## Gap between filled and empty levels and defect formation energy for a set of point defects in crystals that contain beryllium

Each row of the table below is one of 9 point defects in crystals that contain beryllium. The columns give the gap between filled and empty levels and defect formation energy, which we calculated with PBE in the unnamed plane-wave code.

| crystal | crystal structure | defect | gap between filled and empty levels (eV) | defect formation energy (eV) |
|---|---|---|---|---|
| Zn3Be2Te3Se2 | R3m | Te-on-Se antisite (next to 4 Be), cell of 30 atoms | 0.921 | 0.4 |
| BeF2 | P3_121 | Be vacancy, cell of 26 atoms | 0.434 | 12.0 |
| Ca2Be4As3P | Cm | P vacancy, cell of 49 atoms | 0.000 | 3.8 |
| Be3CdTe2S2 | R3m | Cd-on-Te antisite (site 1 of 2), cell of 32 atoms | 0.173 | 3.9 |
| RbBe2BO3F2 | R32 | F vacancy, cell of 35 atoms | 0.508 | 6.7 |
| BaBe3O4 | P-62c | Be vacancy (4-fold site), cell of 63 atoms | 0.000 | 7.9 |
| Be4Se3S | P-43m | S vacancy, cell of 63 atoms | 1.900 | 5.2 |
| Be3CdHgSe5 | Imm2 | Se-on-Hg antisite, cell of 50 atoms | 1.037 | 1.3 |
| Be2Al3GaO8 | Pm | O vacancy (site 5 of 8), cell of 41 atoms | 2.043 | 6.2 |

Averaged over the 3 crystals that contain selenium, the gap between filled and empty levels was 1.286 eV. Averaged over the others, it was 0.526 eV. Sorting the crystals by defect formation energy did not put the gap between filled and empty levels in any clear order. The defects we considered were neutral. Their energies referred to atoms exchanged with the pure elements.